**Computed maximum atomic spin moment and gap between filled and empty levels of selected point defects in crystals that contain germanium**

Calculated values of maximum atomic spin moment and gap between filled and empty levels for 10 point defects in crystals that contain germanium follow. Method: mBJ. Program: VASP 6.6.1. The structures used here were first relaxed with r2SCAN.

\begin{tabular}{lrrrr}
\hline
crystal & crystal structure & defect & max. spin moment of an atom (μB) & gap between filled and empty levels (eV) \\
\hline
Si2GeSnO8 & Cmm2 & Si vacancy (site 2 of 2), cell of 23 atoms & 0.78 & 0.00 \\
SiGe3O8 & P2 & In-doped, cell of 24 atoms & 0.39 & 0.46 \\
Ba2ZnGe2O7 & P-42\_1m & Sb-doped, cell of 24 atoms & 0.22 & 2.05 \\
Si4GeSnC4 & I-4 & Ga-doped, cell of 40 atoms & 0.16 & 0.00 \\
Ge3N4 & P31c & Ge vacancy (site 1 of 2), cell of 27 atoms & 0.89 & 0.49 \\
SiGeSn2O8 & Immm & P-doped, cell of 24 atoms & 0.51 & 1.80 \\
Si3Ge3N8 & Imm2 & B-doped, cell of 28 atoms & 0.25 & 0.00 \\
Si3Ge2SnN8 & C2 & Ga-doped, cell of 28 atoms & 0.56 & 1.28 \\
Si2GeN4 & R3m & C-doped, cell of 28 atoms & 0.39 & 0.00 \\
GeO2 & rutile & 6.25\% P & 0.53 & 2.12 \\
\hline
\end{tabular}

Across these crystals, the maximum atomic spin moment does not follow the gap between filled and empty levels in any clear way. Of the listed crystals, 7 contain silicon. Their mean gap between filled and empty levels is 0.51 eV, against 1.55 eV for the remainder.